Crystals that contain niobium compared by formation energy and maximum zone-centre phonon frequency without LO shift

The table below lists the calculated formation energy and maximum zone-centre phonon frequency without LO shift of 7 crystals that contain niobium. All values were obtained with MACE-MPA-0 in MACE 0.3.16.

| crystal | formation energy (eV/atom) | max. phonon at Γ, no LO shift (cm⁻¹) |
|---|---|---|
| TiTaNbAl9 (Fmm2) | -0.3950 | 372 |
| Nb2CrSi6 (C222) | -0.4549 | 423 |
| NbRuPb2O6 (P4/mmm) | -1.6557 | 619 |
| YNbBe2Si2 (P-3m1) | -0.5330 | 621 |
| YNbO4 (P-4m2) | -3.0360 | 630 |
| Ti2TaNbO8 (C222) | -2.9777 | 654 |
| HfNbPb2O6 (Fm-3m) | -2.3805 | 692 |

When the crystals are compared pairwise, the one with the higher formation energy mostly has the lower maximum zone-centre phonon frequency without LO shift. Against this trend, HfNbPb2O6 has a higher formation energy than YNbO4 (-2.3805 eV/atom versus -3.0360 eV/atom), and still the maximum zone-centre phonon frequency without LO shift of HfNbPb2O6 is higher: 692 cm⁻¹ against 630 cm⁻¹. The mean formation energy is -0.4610 eV/atom for the crystals outside the group of 4 that contain oxygen, and -2.5125 eV/atom within that group.